# Table of effective hole mass, band gap and effective electron mass for crystals of three elements

Using GPAW 26.7.0, the effective hole mass, band gap and effective electron mass of the 7 crystals of three elements collected in this table were computed with WC. Before these calculations, the structures had been relaxed with HSE06.

```
crystal,hole mass (mₑ),band gap (eV),electron mass (mₑ)
AlCuSe2 (I-42d),0.36,0.9,0.115
MgZn2P2 (P-3m1),0.27,0.4,0.204
SrAg2S2 (I4_1/amd),0.47,2.0,0.321
CdTiO3 (I4/mcm),1.78,1.7,0.324
ZnBeTe2 (I-42d),0.25,2.1,0.340
Ca6SeS5 (P-62m),0.47,2.4,0.505
CsIBr2 (R-3m),1.59,1.9,0.800
```

Across the table, the band gap ranges from 0.4 eV for MgZn2P2 to 2.4 eV for Ca6SeS5. In most cases, a larger effective electron mass goes together with a larger band gap. An exception is CsIBr2: its effective electron mass (0.800 mₑ) is larger than that of ZnBeTe2 (0.340 mₑ), yet its band gap, 1.9 eV, is smaller than that of ZnBeTe2 (2.1 eV).